The table below lists the bulk modulus, Debye temperature, longitudinal speed of sound and Young's modulus of 13 crystals that contain tungsten, calculated with PET-OMAD-S in UPET 0.3.1.

| crystal | structure | bulk modulus (GPa) | elastic Debye temperature (K) | longitudinal speed of sound (km/s) | Young's modulus (GPa) |
|---|---|---|---|---|---|
| WMo2N3 | Cmc2_1 | 353 | 646 | 7.309 | 516.29 |
| WMoO6 | R-3m | 224 | 633 | 8.200 | 303.15 |
| WMoO6 | P2_1 | 64 | 390 | 4.687 | 110.77 |
| W2C | CdI2 type | 310 | 375 | 5.218 | 305.81 |
| WTeO6 | P4/mmm | 167 | 597 | 7.359 | 279.22 |
| VWSi2 | Pmm2 | 201 | 366 | 5.654 | 163.79 |
| NbW2Si4Ge2 | C2/m | 186 | 527 | 6.333 | 337.31 |
| W2C | Pnnm | 328 | 414 | 5.493 | 368.78 |
| W3Si5Ge | Cm | 210 | 546 | 6.432 | 389.20 |
| ZrWC | P3m1 | 212 | 360 | 5.268 | 204.37 |
| AgPtW2 | Pmm2 | 260 | 312 | 4.647 | 259.99 |
| Ta2W2Si5Ge3 | Pm | 185 | 485 | 5.910 | 324.91 |
| W2C | Pbcn | 329 | 403 | 5.449 | 351.10 |

As a rule, the crystals whose longitudinal speed of sound is higher are also those whose Debye temperature is higher. The tendency is not without exceptions. One departure from the trend concerns VWSi2 and WMoO6 (P2_1). With a longitudinal speed of sound of 5.654 km/s, VWSi2 lies above WMoO6 (P2_1) at 4.687 km/s, but its Debye temperature, 366 K, is lower than that of WMoO6 (P2_1), 390 K. The 3 crystals that contain molybdenum have a mean Debye temperature of 556 K, compared with 438 K for the remaining ones.